## Bulk modulus and Debye temperature across a set of crystals that contain selenium

Below, bulk modulus and Debye temperature for 10 crystals that contain selenium. All of it was calculated in UPET at the PET-OMat-S+D3(BJ) level.

```
crystal	bulk modulus (GPa)	elastic Debye temperature (K)
Sb4Te5Se (Cm)	33.03	176.77
NaIn2AgSe4 (Pc)	38.91	142.54
CdHg3Te3Se (Cm)	39.26	129.89
Mg3Te2Se (P3m1)	40.25	190.74
Cd6Te4SeS (P3)	43.91	157.90
Mg2Cd2HgSe5 (C2)	48.90	183.44
Hg2SeS (P-4m2)	51.88	158.27
Mg3HgSeS3 (Pm)	55.35	235.71
Zn2HgSe2S (Imm2)	60.12	222.15
Ca2Mg4Se3S3 (P2/m)	66.22	438.64
```

Looking at Debye temperature, the range runs from 129.89 K for CdHg3Te3Se up to 438.64 K for Ca2Mg4Se3S3. Crystals with a higher bulk modulus tend to have a higher Debye temperature as well, though not in every case. Take Hg2SeS and Mg3Te2Se: the bulk modulus is higher for Hg2SeS (51.88 GPa against 40.25 GPa), but the Debye temperature is lower (158.27 K against 190.74 K). CdHg3Te3Se and Sb4Te5Se break the trend too: CdHg3Te3Se has the higher bulk modulus, 39.26 GPa against 33.03 GPa, yet its Debye temperature is lower, 129.89 K against 176.77 K. The mean Debye temperature is 262.13 K for the 4 crystals that contain magnesium and 164.59 K for all the others.

One limit of these calculations is that they do not show whether the crystals can be made. Some of them are purely on paper.